The table lists densities of states near the Fermi level for 8 crystals of three elements, calculated at the r2SCAN+rVV10 level with VASP. All crystal structures are those relaxed with PBE+D3(BJ) before the present runs. Unlike the other columns, the mean atomic mass follows directly from the formula.

```
crystal,structure,mean atomic mass (u),DOS within 0.2 eV of the Fermi level (states/eV per atom)
AuIO4,I-42m,64.64,0.19
InCuO2,P4mm,52.59,0.28
TaMoS4,P-6m2,67.52,0.37
LiMo3S6,P-3m1,48.72,0.53
VPBr,P6_3mc,53.94,0.53
Mo2PS2,R-3m,57.40,0.62
Ru2BrCl5,Amm2,57.41,0.68
CuIBr,P-4m2,90.12,1.07
```

Among these crystals, the highest density of states near the Fermi level belongs to CuIBr and the lowest density of states near the Fermi level to AuIO4. In this set, densities of states near the Fermi level and mean atomic masses vary without any clear connection. Averaged over the 3 crystals that contain bromine, the density of states near the Fermi level is 0.76 states/eV per atom, compared with 0.40 states/eV per atom for the rest.